### Computed mean nearest-neighbour distance, work function and density of states near the Fermi level of films that contain tantalum

Below you will find mean nearest-neighbour distance, work function and density of states near the Fermi level of 8 films that contain tantalum. The numbers come from r2SCAN calculations run in the unnamed code.

| crystal | crystal structure | film | mean nearest-neighbour distance (Å) | work function (eV) | DOS within 0.2 eV of the Fermi level (states/eV per atom) |
|---|---|---|---|---|---|
| Zr2TaGe2(100) | P4/mbm | 3.5 Å | 2.75 | 4.0 | 1.2 |
| TaCu4Ag2Sn(100) | – | 9 Å, Ta at the surface | 2.62 | 4.7 | 0.6 |
| Ta2N(10-11) | P-31m | 10.0 Å | 2.09 | 3.6 | 0.6 |
| TaNbC(11-20) | P3m1 | 7.8 Å | 2.12 | 3.5 | 0.6 |
| TaVC2(10-10) | R-3m | 3.5 Å | 2.02 | 3.9 | 0.5 |
| Ta2AlC(10-10) | P6_3/mmc | 13.3 Å | 2.31 | 4.2 | 0.4 |
| TaWSi4(010) | Cmmm | 11.9 Å | 2.56 | 4.4 | 0.4 |
| Zr2TaSiC4(11-20) | P3m1 | 5.1 Å | 2.00 | 3.5 | 0.3 |

In most cases a larger mean nearest-neighbour distance goes along with a larger work function. Zr2TaGe2(100) goes against this: its mean nearest-neighbour distance is larger than that of TaWSi4(010) (2.75 Å against 2.56 Å), yet its work function is smaller (4.0 eV against 4.4 eV). For mean nearest-neighbour distance, the range runs from 2.00 Å for Zr2TaSiC4(11-20) up to 2.75 Å for Zr2TaGe2(100).